**Table of ionisation energy, band gap and electron affinity for films with (010) faces**

The table below lists the ionisation energy, band gap and electron affinity of 12 films with (010) faces, calculated with SCAN in VASP. Geometries were taken from a previous relaxation with PBEsol.

```
crystal           crystal structure              film  ionisation energy (eV)  band gap (eV)  electron affinity (eV)
ZrHfO4(010)                      Pc             5.0 Å                     7.6           3.87                     3.7
TiO2(010)                      Pbcn            11.0 Å                     7.5           2.99                     4.5
Ta2O5(010)                     Cmmm            13.0 Å                     5.9           1.26                     4.6
GaInN2(010)                      Cm             8.4 Å                     5.7           1.02                     4.7
Al2In3SbP4(010)                  Cm             6.2 Å                     5.4           0.72                     4.7
NaLiSb2Se4(010)                  Cm             8.6 Å                     5.0           0.44                     4.6
Bi3SbTe3Se3(010)                 Cm             8.5 Å                     5.0           0.85                     4.2
BaS2(010)                      C2/c             9.4 Å                     4.6           2.19                     2.4
SiGe(010)                      Imm2  12.9 Å, H-capped                     4.6           0.68                     3.9
HfO2(010)                    P2_1/c            10.3 Å                     3.8           2.23                     1.6
Sc3AlN4(010)                 P2_1/m             6.2 Å                     3.8           1.49                     2.3
Rb2S(010)                      Pnma             5.0 Å                     2.2           1.53                     0.7
```

The 3 crystals that contain antimony have a mean electron affinity of 4.5 eV. For the remaining crystals it is 3.2 eV. A larger electron affinity mostly goes together with a higher ionisation energy in this table. An exception is found for NaLiSb2Se4(010) and ZrHfO4(010): NaLiSb2Se4(010) has the larger electron affinity of the two (4.6 eV against 3.7 eV), yet its ionisation energy is lower (5.0 eV against 7.6 eV).